We calculated the formation energy, net spin moment per atom and mean nearest-neighbour distance of 8 crystals that contain cadmium with PBE, using VASP, and collected the results in the table below.

```
crystal	structure	formation energy (eV/atom)	net moment per atom (μB)	mean nearest-neighbour distance (Å)
MgCdCo2O4	P3m1	-1.2111	0.8	2.0072
CdNi2O4	I4_1/amd	-0.8497	0.3	1.9806
Cr2CdS4	spinel	-0.7036	0.9	2.4375
CdCu2O3	P3m1	-0.5529	0.2	2.0051
MnCdS2	R-3m	-0.4979	0.0	2.6386
Cd3NiS4	Amm2	-0.4429	0.2	2.4134
MnCdSe2	R-3m	-0.4224	0.0	2.7607
Cd3CoAgPt3	P4mm	0.0175	0.2	2.7892
```

The data showed a general tendency for the mean nearest-neighbour distance to be larger where the formation energy was higher. Against this tendency, the formation energy of CdNi2O4 (-0.8497 eV/atom) exceeded that of MgCdCo2O4 (-1.2111 eV/atom), while the mean nearest-neighbour distance of CdNi2O4, at 1.9806 Å, was smaller than that of MgCdCo2O4, at 2.0072 Å.

Averaged over the 3 crystals that contain oxygen, the formation energy was -0.8712 eV/atom. The remaining crystals averaged -0.4099 eV/atom. The extremes of the formation energy were 0.0175 eV/atom for Cd3CoAgPt3 and -1.2111 eV/atom for MgCdCo2O4.